For 11 crystals of space group Cmmm, I calculated the density of states near the Fermi level and Fermi velocity with HSE06, using the unnamed code. The values are collected below. The crystal structures had been relaxed with r2SCAN before these calculations.

| crystal | DOS within 0.2 eV of the Fermi level (states/eV per atom) | mean Fermi velocity (×10⁵ m/s) |
|---|---|---|
| CuAu3 | 0.250 | 12.562 |
| AgAu3 | 0.258 | 13.475 |
| NiCu3 | 0.302 | 7.837 |
| Ta2SiGe | 0.322 | 9.369 |
| Ti2SiGe | 0.414 | 4.152 |
| W2SiGe | 0.539 | 8.049 |
| CuPt3 | 0.557 | 6.651 |
| Nb3Cu | 0.630 | 4.988 |
| Mo2SiGe | 0.661 | 6.470 |
| NbCo2Mo | 0.663 | 5.830 |
| PdPt3 | 1.260 | 3.999 |

CuAu3 shows the lowest density of states near the Fermi level (0.250 states/eV per atom), and PdPt3 the highest (1.260 states/eV per atom). The density of states near the Fermi level and the Fermi velocity broadly move in opposite directions. Crystals with a higher density of states near the Fermi level mostly have a lower Fermi velocity. This does not hold for Mo2SiGe and Ti2SiGe. Although the density of states near the Fermi level of Mo2SiGe is higher (0.661 states/eV per atom compared with 0.414 states/eV per atom), its Fermi velocity is higher (6.470 ×10⁵ m/s compared with 4.152 ×10⁵ m/s).